**Formation energy and elastic constant C13 calculated for crystals that contain palladium**

The table below gives the formation energy and elastic constant C13 of 9 crystals that contain palladium. All values were obtained from PET-OMat-S calculations carried out in UPET 0.3.1.

```
crystal             formation energy (eV/atom)  C13 (GPa)
PdSnSb2 (R3m)                           -0.062      43.97
Na4PdPtC4 (P-3m1)                       -0.064      14.15
Rb4PdPtC4 (P-3m1)                       -0.084       6.43
InAu3Pd (P3m1)                          -0.116      85.19
Pd2SiGe (P4/mmm)                        -0.317      82.71
Ti2ZnPd (P4mm)                          -0.417     107.00
GaAuPd2 (P4_2/mmc)                      -0.421     119.43
TiFePdSi2 (I-4m2)                       -0.462     119.94
AlPd3 (I4/mcm)                          -0.650     128.09
```

Of the crystals considered, PdSnSb2 has the highest formation energy, at -0.062 eV/atom, whereas AlPd3, at -0.650 eV/atom, has the lowest. Broadly speaking, the elastic constant C13 and the formation energy move in opposite directions: where the former is higher, the latter is usually lower. PdSnSb2 and Rb4PdPtC4 depart from this pattern: with 43.97 GPa against 6.43 GPa, PdSnSb2 has the higher elastic constant C13, yet its formation energy of -0.062 eV/atom is higher than the -0.084 eV/atom found for Rb4PdPtC4.